**Computed formation energy, minimum direct gap and effective electron mass for crystals that contain oxygen**

For 10 crystals that contain oxygen, the formation energy, minimum direct gap and effective electron mass were computed with PBE in GPAW, and the results appear in the table. Unlike the other columns, the mean atomic mass required no calculation beyond the formula.

```
crystal	structure	mean atomic mass (u)	formation energy (eV/atom)	minimum direct gap (eV)	electron mass (mₑ)
YScO3	P2/m	36	-3.458	4.003	1.198
BaSrHf2O6	Imm2	68	-3.308	3.898	0.604
Zr3GeO8	I-42m	40	-2.989	4.164	1.154
SrHfAl2O6	P4/mmm	42	-2.851	2.748	0.595
LaMgTlMoO6	F-43m	56	-2.240	1.630	0.979
Si2SnO6	C222	30	-2.207	3.190	0.615
SnSiO4	F222	35	-1.967	2.524	0.608
SrSn2PbO6	I-42m	63	-1.782	1.743	0.441
SiGeSn2O8	C2	39	-1.725	2.647	0.523
MgZn2Ge3O6	P3m1	39	-1.238	0.468	0.444
```

The effective electron mass ranged from 0.441 mₑ for SrSn2PbO6 to 1.198 mₑ for YScO3. Where the effective electron mass was larger, the formation energy was usually lower. A counterexample came from LaMgTlMoO6 and BaSrHf2O6: with 0.979 mₑ the effective electron mass of LaMgTlMoO6 was larger than the 0.604 mₑ of BaSrHf2O6, but its formation energy of −2.240 eV/atom was higher than −3.308 eV/atom. A similar departure appeared when Si2SnO6 was set beside SrHfAl2O6. Although the effective electron mass of Si2SnO6 was larger, at 0.615 mₑ to 0.595 mₑ, its formation energy was higher, at −2.207 eV/atom against −2.851 eV/atom. The 4 crystals that contain tin had a mean effective electron mass of 0.547 mₑ, the rest one of 0.829 mₑ.